Computed maximum shift of a host atom, defect formation energy and outward shift of the neighbours for point defects in crystals that contain selenium

We calculated the maximum shift of a host atom, defect formation energy and outward shift of the neighbours of 15 point defects in crystals that contain selenium with MACE-MPA-0, using MACE 0.3.16, and collect the results here.

```
crystal      crystal structure                                                                         defect  max. shift of a host atom (Å)  defect formation energy (eV)  mean outward shift of neighbours (Å)
Mg4Se3S                     Pm                                                    S vacancy, cell of 31 atoms                           0.40                           4.5                                -0.316
InBiSe3                      –                                     In-on-Bi antisite, sheet, cell of 35 atoms                           0.15                          -0.3                                -0.149
MgCdSeS                   Pmm2                               S-on-Se antisite (site 1 of 3), cell of 24 atoms                           0.10                          -0.3                                -0.093
Zn3Cd3Se2S4               P3m1                     S-on-Se antisite (next to 1 Cd and 3 Zn), cell of 36 atoms                           0.11                          -0.1                                -0.090
Mg2Cd2TeSe3               Pmm2                                            Cd-on-Te antisite, cell of 32 atoms                           0.62                           2.8                                -0.032
Cu6SeS5                   P3m1                                     Cu vacancy (site 6 of 6), cell of 35 atoms                           0.07                           0.9                                -0.019
Sc8Se                    P-62m                                    Sc vacancy (13-fold site), cell of 26 atoms                           0.17                           1.4                                 0.000
CdHgSeS                   Pmm2                                            Se-on-Hg antisite, cell of 32 atoms                           0.28                           1.5                                 0.011
Zr2TeSeS2                    –                                     Te-on-Se antisite, sheet, cell of 36 atoms                           0.06                           0.6                                 0.033
Cd2SeSO8                    Pm                                     Cd vacancy (site 2 of 2), cell of 23 atoms                           0.14                           5.7                                 0.076
ZnCd3Te2Se2               P3m1                    Te-on-Se antisite (next to 3 Cd and 1 Zn), cell of 32 atoms                           0.12                           0.4                                 0.116
SnPb4Se3S2                R-3m                                     Pb vacancy (site 2 of 2), cell of 29 atoms                           0.19                           1.2                                 0.125
Cd2HgSeS2                 P3m1  Hg-on-Se antisite, +1.6% biaxial strain in the (0001) plane, cell of 24 atoms                           0.25                           1.8                                 0.204
MgH2SeO5                  C2/c                                            Mg-on-Se antisite, cell of 36 atoms                           0.39                           4.5                                 0.253
Be3CdSe3S                  R3m                                             Cd-on-S antisite, cell of 32 atoms                           0.52                           3.8                                 0.359
```

Crystals with a higher defect formation energy mostly have a larger maximum shift of a host atom as well, though the trend is not strict. One exception is the Cd vacancy in Cd2SeSO8, with a defect formation energy of 5.7 eV and a maximum shift of a host atom of 0.14 Å, compared with the Se-on-Hg antisite in CdHgSeS, with a defect formation energy of 1.5 eV and a maximum shift of a host atom of 0.28 Å. Its defect formation energy is higher, but its maximum shift of a host atom is smaller. Of all the crystals listed, the Cd-on-Te antisite in Mg2Cd2TeSe3 has the largest maximum shift of a host atom (0.62 Å) and the Te-on-Se antisite in Zr2TeSeS2 the smallest (0.06 Å). The 4 crystals that contain magnesium have a mean maximum shift of a host atom of 0.38 Å, and the others one of 0.19 Å.

Defects are taken as neutral, and atoms removed or added are exchanged with the pure elements.